## Results for crystals of two elements: elastic constant C44, minimum optical phonon frequency, elastic constant C11 and bulk modulus

This table holds calculated elastic constant C44, minimum optical phonon frequency, elastic constant C11 and bulk modulus for 12 crystals of two elements, obtained with PET-MAD-S 1.6 in UPET 0.3.1.

| crystal | structure | C44 (GPa) | min. optical phonon at Γ (cm⁻¹) | C11 (GPa) | bulk modulus (GPa) |
|---|---|---|---|---|---|
| ReO3 | ReO3 type | 76.02 | 346.89 | 619.41 | 255.12 |
| TcO3 | ReO3 type | 76.40 | 278.36 | 568.95 | 227.39 |
| Ru2W | cubic Laves | 121.29 | −130.17 | 463.91 | 312.04 |
| AlF3 | ReO3 type | 50.67 | 207.64 | 313.87 | 129.21 |
| InF3 | ReO3 type | 14.31 | 119.06 | 245.44 | 99.63 |
| Nb2Mo | P-3m1 | 47.81 | 145.81 | 178.89 | 135.90 |
| WS3 | P4/nmm | 9.33 | −106.56 | 136.39 | 43.88 |
| Zn2Au3 | R-3m | 17.70 | 28.76 | 119.14 | 104.58 |
| ZrAg5 | P4/mmm | 55.32 | 62.07 | 112.40 | 90.16 |
| PbF2 | fluorite | 24.13 | 111.15 | 110.24 | 74.33 |
| Ga2Au | antifluorite | 27.59 | 134.36 | 102.18 | 87.86 |
| Hg3Bi2 | Pn-3m | 2.06 | −25.27 | 39.96 | 36.73 |

For bulk modulus, the extremes were Ru2W at 312.04 GPa and Hg3Bi2 at 36.73 GPa. A higher bulk modulus tended to go with a higher elastic constant C11. A counterexample was ZrAg5 compared with WS3. Its bulk modulus of 90.16 GPa exceeded the 43.88 GPa of WS3, but its elastic constant C11 of 112.40 GPa was lower than the 136.39 GPa of WS3. Negative entries in the table of phonon frequencies denoted imaginary frequencies. Where they appeared, the structure was not stable in the form computed.